Volume per atom and band gap for a set of crystals of three elements

The values below are calculated, not measured. They give the volume per atom and band gap of 10 crystals of three elements, from LDA runs in VASP. Note one point about the mean atomic mass. It is taken from the formula, not calculated.

```
crystal   structure  volume per atom (Å³)  mean atomic mass (u)  band gap (eV)
SiGeO4         P321                 16.56                    27            3.6
Si2GeN4         R3m                  8.69                    26            2.6
AgBiF4         R-3m                 14.53                    65            2.1
TiSnO4       I4_1md                 11.10                    38            1.6
BaSnS2       P2_1/c                 27.32                    80            1.6
Tl2IBr       P4/mmm                 36.15                   154            1.1
Pb3TeS2      I4/mmm                 27.73                   136            0.0
Co4Ni3Cu       Pmmm                 10.15                    59            0.0
Ag2AuSn3       Cmmm                 20.41                   128            0.0
Zr6FeTe2      P-62m                 20.08                    95            0.0
```

The mean atomic mass and the band gap tend to move in opposite ways. A higher mean atomic mass usually comes with a smaller band gap. Co4Ni3Cu and Tl2IBr are a counterexample. With 154 u against 59 u, Tl2IBr has the higher mean atomic mass. But its band gap is larger: 1.1 eV, against 0.0 eV for Co4Ni3Cu.